Using VASP 6.6.1 at the PBEsol level, I obtained the Drude plasma energy and Fermi velocity of 9 crystals that contain indium, as listed below.

```
crystal                Drude plasma energy (eV)  mean Fermi velocity (×10⁵ m/s)
AlInSbN (R3m)                             3.139                           4.604
Zr3In (I4/mmm)                            3.898                           3.121
InCo2Ni (I4/mmm)                          5.317                           2.198
In2CoCu (P4/mmm)                          5.480                           5.830
InAu2Pd (P3m1)                            6.272                           7.522
InAg2Sb (P-6m2)                           6.473                           9.393
InCdGe (half-Heusler)                     7.319                           8.514
InCuAuSn (P3m1)                           7.346                          10.679
MgIn (R-3m)                               8.490                          12.028
```

The Fermi velocity is highest for MgIn, with 12.028 ×10⁵ m/s, and lowest for InCo2Ni, with 2.198 ×10⁵ m/s. Crystals with a higher Drude plasma energy mostly have a higher Fermi velocity as well. One counterexample is InCo2Ni compared with AlInSbN. Its Drude plasma energy is higher (5.317 eV versus 3.139 eV), while its Fermi velocity is lower (2.198 ×10⁵ m/s versus 4.604 ×10⁵ m/s).